The table lists the band gap and maximum atomic spin moment of 16 crystals of four elements. All values were calculated with HSE03 in VASP 6.6.1. Before these calculations, all structures had been relaxed with r2SCAN.

```
crystal	band gap (eV)	max. spin moment of an atom (μB)
Cs4MnNi3F12 (R-3m)	4.750	4.656
FeSbO2F2 (C2/c)	2.010	4.275
Sr2NbFeO6 (P4/mmm)	0.000	4.220
FeRuBi2O6 (C2/m)	0.000	4.188
HfTiCrN3 (Imm2)	0.000	3.041
Ba2CoWO6 (Fm-3m)	0.000	2.718
CoH4Cl2O2 (C2/m)	4.141	2.704
VCuBr2F (P2/m)	1.858	2.676
BaLa2FeO6 (R-3)	2.525	2.085
BaSc2FeO6 (R-3)	2.614	2.032
Cs4Ni3HgF12 (R-3m)	3.985	1.775
LiVPO5 (Aem2)	3.213	1.029
Sr2TaRuO6 (P4/mmm)	0.000	0.838
CuH4Cl2O2 (C2/m)	2.726	0.734
HfTi2TaO8 (C2/m)	0.000	0.454
InCuSn2O6 (Amm2)	0.000	0.041
```

Band gap and maximum atomic spin moment vary without a clear pattern across the table. On average, the maximum atomic spin moment is 3.360 μB for the 5 crystals that contain iron. For the rest, it is 1.879 μB.